Density of states near the Fermi level, change in volume per atom and distance to the site's neighbours of point defects in crystals that contain yttrium

This table covers 8 point defects in crystals that contain yttrium. Its columns give the density of states near the Fermi level, change in volume per atom and distance to the site's neighbours. The numbers come from LDA calculations run in VASP.

```
crystal    crystal structure                      defect  DOS within 0.4 eV of the Fermi level (states/eV per atom)  change in volume (%)  mean distance to neighbours (Å)
Y2Ti2SiGe               P4mm  Sn-doped, cell of 24 atoms                                                      1.077                 1.767                           2.9293
YTi2Ga4               I4/mmm                      25% Si                                                      0.673                −2.047                           2.7050
LaY3Se4                Pm-3m  Lu-doped, cell of 32 atoms                                                      0.516                −1.728                           2.7499
YSn3              Cu3Au type                    12.5% Hf                                                      0.504                −0.879                           3.1927
YCu4Pt                 F-43m  Zn-doped, cell of 24 atoms                                                      0.482                 0.540                           2.4517
YAg2                  I4/mmm  La-doped, cell of 27 atoms                                                      0.403                 1.540                           3.0485
BaYFeCuO5               P4mm                       20% N                                                      0.367                −1.041                           1.6920
La3YAs4               I4/mmm  Hf-doped, cell of 32 atoms                                                      0.161                −1.360                           2.8235
```

Next, compare the density of states near the Fermi level with the distance to the site's neighbours. In this table, the two show no clear relation. The density of states near the Fermi level is highest for Sn-doped Y2Ti2SiGe. Its value is 1.077 states/eV per atom. The density of states near the Fermi level is lowest for Hf-doped La3YAs4. Its value is 0.161 states/eV per atom.